Calculated density and mean nearest-neighbour distance for crystals that contain tin

This table contains calculated values of the density and mean nearest-neighbour distance for 20 crystals that contain tin. The calculations were made with r2SCAN in VASP.

| crystal | structure | density (g/cm³) | mean nearest-neighbour distance (Å) |
|---|---|---|---|
| SiSn3 | P-4m2 | 5.118 | 2.69 |
| SrSnTe2 | P4/mmm | 5.428 | 3.27 |
| ZrSnSe2S2 | Cm | 4.670 | 2.59 |
| GeSn2C | Pmm2 | 6.246 | 2.25 |
| Ge4Sn3Te7 | C2/m | 6.301 | 3.01 |
| Ba2TiSnS6 | P4mm | 4.076 | 2.52 |
| Cr3Mo3Sn2 | R32 | 9.378 | 2.53 |
| CuAgPdSn | Pm | 10.089 | 2.75 |
| Si9Sn | R3m | 2.882 | 2.37 |
| Ti3SnO8 | C2/m | 4.964 | 1.96 |
| ScPd2Sn | Heusler | 8.922 | 2.83 |
| GeSn2Te2Se | P3m1 | 6.015 | 2.91 |
| SiSn3O8 | P-4m2 | 2.804 | 1.78 |
| InAg3Au3Sn | P3m1 | 12.747 | 2.93 |
| Sn3Te2S | I4/mmm | 5.965 | 2.99 |
| MgSn2S3 | Immm | 4.396 | 2.71 |
| Ge3SnO8 | P2/m | 6.417 | 1.91 |
| ZnSnN2 | R-3m | 7.837 | 2.22 |
| Ti2SnPb3O9 | P4/mmm | 8.626 | 2.13 |
| NaLaSn2O6 | P4/mmm | 6.220 | 2.17 |

The mean nearest-neighbour distance ranges from 1.78 Å for SiSn3O8 to 3.27 Å for SrSnTe2. No systematic connection between the density and the mean nearest-neighbour distance can be made out from the values listed.